Listed below are the distance to the site's neighbours, substitution energy and change in volume per atom of 11 point defects in crystals that contain indium, as calculated with PBEsol in GPAW 26.7.0.

```
crystal,crystal structure,defect,mean distance to neighbours (Å),substitution energy (eV),change in volume (%)
Al3InN4,P3m1,"Ti-doped, cell of 32 atoms",1.94,-2.7,-1.4
Al3InC3,P-6m2,"Sn-doped, cell of 28 atoms",2.08,-0.1,-0.2
Al2InP3,P3m1,"Zn-doped, cell of 24 atoms",2.36,1.3,-0.6
In2CuS4,spinel,"Ge-doped, cell of 28 atoms",2.45,0.2,-1.5
Ga2InAs3,Pmm2,"Al-doped, cell of 24 atoms",2.47,-0.2,-0.3
GaInAs2,P3m1,"Si-doped, cell of 36 atoms",2.51,1.4,-0.3
GaInS3,R32,"Cd-doped, cell of 30 atoms",2.64,1.3,0.0
GaIn3S6,R3,"Sn-doped, cell of 30 atoms",2.64,0.8,1.0
InCuSe2,I-42d,"Hg-doped, cell of 32 atoms",2.67,0.8,3.1
In4SnS8,R3m,"Sb-doped, cell of 26 atoms",2.97,1.9,0.6
Li5In4,P-3m1,"Pb-doped, cell of 36 atoms",3.15,0.3,1.0
```

The largest distance to the site's neighbours in the table is found for Pb-doped Li5In4 (3.15 Å), and the smallest distance to the site's neighbours for Ti-doped Al3InN4 (1.94 Å). In most cases, the distance to the site's neighbours is larger where the change in volume per atom is larger. An exception to this tendency is provided by Sn-doped Al3InC3 and Ge-doped In2CuS4: Sn-doped Al3InC3 has the larger change in volume per atom of the two (-0.2 % against -1.5 %), yet its distance to the site's neighbours (2.08 Å) is smaller than that of Ge-doped In2CuS4 (2.45 Å).